**Computed volume per atom and formation energy for crystals that contain copper**

We calculated the volume per atom and formation energy of 10 crystals that contain copper. The calculations used HSE06 and were run in the unnamed plane-wave code. The mean atomic mass column is not computed. It is fixed by the chemical formula.

<table>
<tr><th>crystal</th><th>mean atomic mass (u)</th><th>volume per atom (Å³)</th><th>formation energy (eV/atom)</th></tr>
<tr><td>Al3NiCuRu (Amm2)</td><td>50.7</td><td>13.11</td><td>−0.44</td></tr>
<tr><td>Ti3Co2Cu (P4/mmm)</td><td>54.2</td><td>13.24</td><td>−0.03</td></tr>
<tr><td>Cu3Ge (Cu3Au type)</td><td>65.8</td><td>12.74</td><td>0.00</td></tr>
<tr><td>NiCu7 (Fm-3m)</td><td>62.9</td><td>11.72</td><td>0.03</td></tr>
<tr><td>NbCu6Mo (P4/mmm)</td><td>71.3</td><td>13.00</td><td>0.30</td></tr>
<tr><td>CaCuAuSn2 (P2/m)</td><td>107.6</td><td>23.12</td><td>−0.42</td></tr>
<tr><td>AlGa2Cu3S6 (C2/m)</td><td>45.8</td><td>19.18</td><td>−0.64</td></tr>
<tr><td>Ti5Cu3 (P4/mmm)</td><td>53.7</td><td>15.08</td><td>−0.06</td></tr>
<tr><td>Cu7Si (Fm-3m)</td><td>59.1</td><td>11.94</td><td>−0.04</td></tr>
<tr><td>Cu4SiGeTe6 (Cm)</td><td>93.4</td><td>26.69</td><td>−0.19</td></tr>
</table>

The largest volume per atom belongs to Cu4SiGeTe6, at 26.69 Å³. The smallest belongs to NiCu7, at 11.72 Å³. Crystals with a higher formation energy mostly have a smaller volume per atom. NbCu6Mo and Cu7Si go against this. NbCu6Mo has a higher formation energy (0.30 eV/atom against −0.04 eV/atom), yet its volume per atom is larger (13.00 Å³ against 11.94 Å³). Likewise, Ti5Cu3 and Al3NiCuRu run against the tendency. For Ti5Cu3, the formation energy is −0.06 eV/atom and the volume per atom is 15.08 Å³. For Al3NiCuRu, the values are −0.44 eV/atom and 13.11 Å³. So Ti5Cu3 has the higher formation energy but the larger volume per atom.